Calculated maximum atomic spin moments of crystals that contain tellurium

For 7 crystals that contain tellurium, the maximum atomic spin moments were computed with PBE. The program used was GPAW. The table summarises the results. These calculations start from crystal structures that had been relaxed with PBE+D3(BJ). We should point out that the mean atomic mass is simply obtained from the formula and was not calculated.

| crystal | mean atomic mass (u) | max. spin moment of an atom (μB) |
|---|---|---|
| Ta2Mo2Te3Se5 (P3m1) | 111 | 0.00 |
| TaReTeSe3 (P3m1) | 122 | 0.00 |
| Re2W2Te3SeS4 (Pm) | 111 | 0.00 |
| VW3Te2Se6 (P3m1) | 111 | 0.82 |
| VInTe2Se2 (P-6m2) | 96 | 1.08 |
| FeTe (P4/nmm) | 92 | 1.96 |
| CrSiTe3 (R-3) | 93 | 2.82 |

The table suggests an inverse connection between maximum atomic spin moment and mean atomic mass. Crystals with a larger maximum atomic spin moment usually show a lower mean atomic mass. The trend does not hold for CrSiTe3 and FeTe. Although the maximum atomic spin moment of CrSiTe3 is larger (2.82 μB compared with 1.96 μB), its mean atomic mass of 93 u is higher than the 92 u of FeTe.